### Table: volume per atom and elastic constant C12, crystals that contain palladium

Table of volume per atom and elastic constant C12, calculated with MACE-MPA-0 in MACE, covering 9 crystals that contain palladium. These calculations do not show whether all of these crystals can be made. Some exist only on paper.

| crystal | volume per atom (Å³) | C12 (GPa) |
|---|---|---|
| NiPd2PtGe2 (P-4m2) | 15.03 | 158.0 |
| Mn2PdPt (F-43m) | 15.06 | 157.6 |
| CoNiPd (P3m1) | 12.67 | 139.2 |
| YZnAlPd (F-43m) | 18.42 | 79.1 |
| Co6PdPtSi8 (R3) | 11.62 | 166.5 |
| YPdBi (half-Heusler) | 25.42 | 51.1 |
| Mg3Pd3P4 (P-43m) | 19.39 | 72.8 |
| Co4PdSi10 (I4/mmm) | 13.54 | 100.6 |
| Sc2Al3Pd3 (P-4m2) | 16.60 | 111.2 |

The volume per atom broadly runs against the elastic constant C12: a higher elastic constant C12 usually comes with a smaller volume per atom. NiPd2PtGe2 goes against this: its elastic constant C12 is higher than that of CoNiPd (158.0 GPa against 139.2 GPa), yet its volume per atom of 15.03 Å³ is larger than the 12.67 Å³ of CoNiPd. YPdBi has the largest volume per atom, at 25.42 Å³. Co6PdPtSi8 has the smallest, at 11.62 Å³.